### Films with (11-20) faces: minimum direct gap, electron affinity and ionisation energy

For 14 films with (11-20) faces we calculated the minimum direct gap, electron affinity and ionisation energy with rSCAN in VASP 6.6.1, and the table collects those values. The structures weren't relaxed again. They had been relaxed with PBEsol before.

```
crystal	crystal structure	film	minimum direct gap (eV)	electron affinity (eV)	ionisation energy (eV)
In2CS(11-20)	P3m1	7.6 Å	0.78	4.399	5.1
Al2PN(11-20)	R3m	5.2 Å	1.10	4.356	5.5
CdHgS2(11-20)	–	8 Å, S at the surface	1.71	4.503	6.2
Ge2SnTe2Se(11-20)	P3m1	8.4 Å	0.84	4.072	4.8
Ga3In2P5(11-20)	R3m	4.0 Å	2.24	3.741	5.8
AlInP2(11-20)	R3m	8.0 Å	2.02	4.125	5.8
BiSb(11-20)	R3m	8.9 Å	0.41	4.294	4.5
NaLi5P2(11-20)	P3m1	10.8 Å	1.50	2.102	3.6
ZnHgSeS(11-20)	P3m1	4.0 Å	2.20	3.829	6.0
B2SbAs(11-20)	R3m	3.5 Å	1.66	4.109	5.4
AlGaSbAs(11-20)	P3m1	8.4 Å	1.50	3.925	5.3
Sc3C2F(11-20)	P-3m1	6.6 Å	1.00	2.464	3.4
Mg4TeS3(11-20)	P3m1	10.4 Å	2.86	2.951	5.8
MgZnO2(11-20)	P3m1	9.8 Å	2.59	3.456	6.0
```

For minimum direct gap, the two ends are Mg4TeS3(11-20) at 2.86 eV and BiSb(11-20) at 0.41 eV. A crystal with a larger minimum direct gap here usually also has a higher ionisation energy, though it isn't a strict rule. Not every crystal fits, though. Mg4TeS3(11-20) has a minimum direct gap of 2.86 eV against 1.71 eV for CdHgS2(11-20), but its ionisation energy, at 5.8 eV, is lower than the 6.2 eV of CdHgS2(11-20). Another case of the same kind is NaLi5P2(11-20) next to In2CS(11-20). Here NaLi5P2(11-20) sits at 1.50 eV in minimum direct gap and In2CS(11-20) at 0.78 eV, so NaLi5P2(11-20) is the one whose minimum direct gap is larger. Even so, NaLi5P2(11-20) has an ionisation energy of 3.6 eV, which is lower than the 5.1 eV of In2CS(11-20).